Here we collect calculated density and maximum zone-centre phonon frequency without LO shift for 13 crystals that contain tin. The calculations used MACE-MPA-0 and were run in MACE.

| crystal | density (g/cm³) | max. phonon at Γ, no LO shift (cm⁻¹) |
|---|---|---|
| AuSn (NiAs type) | 11.0 | 143 |
| SnBi5 (P-62m) | 10.3 | 62 |
| Ni3Sn2Sb2 (Cm) | 8.4 | 219 |
| Ba3ZrNbSnO9 (Amm2) | 6.4 | 610 |
| Zn2SnSe3 (Immm) | 6.1 | 142 |
| Sr2NbSnO6 (I4/m) | 5.8 | 522 |
| Sn4TeSeS2 (I-4m2) | 5.6 | 172 |
| ZnSn3O4 (P4/mmm) | 5.5 | 532 |
| CaCdSnH2 (P3m1) | 5.0 | 1256 |
| Si2SnCO8 (Immm) | 4.7 | 931 |
| Na2CdSn (P6_3/mmc) | 4.2 | 166 |
| Mg4SiSnO8 (I-4) | 3.4 | 818 |
| SiGeSnO6 (P2) | 3.3 | 1029 |

The density and the maximum zone-centre phonon frequency without LO shift tend to move in opposite directions here: a higher density usually comes with a lower maximum zone-centre phonon frequency without LO shift. Ba3ZrNbSnO9 and Na2CdSn go against this trend. Ba3ZrNbSnO9 has the higher density of the two (6.4 g/cm³ against 4.2 g/cm³), yet its maximum zone-centre phonon frequency without LO shift (610 cm⁻¹) is higher than that of Na2CdSn (166 cm⁻¹). Another exception is found for CaCdSnH2 and Mg4SiSnO8. With 5.0 g/cm³, CaCdSnH2 has a higher density than Mg4SiSnO8 with 3.4 g/cm³, while the maximum zone-centre phonon frequency without LO shift of CaCdSnH2 (1256 cm⁻¹) is higher than that of Mg4SiSnO8 (818 cm⁻¹). Averaged over the 3 crystals that contain silicon, the density is 3.8 g/cm³. For the remaining crystals the mean is 6.8 g/cm³. The density ranges from 3.3 g/cm³ for SiGeSnO6 to 11.0 g/cm³ for AuSn.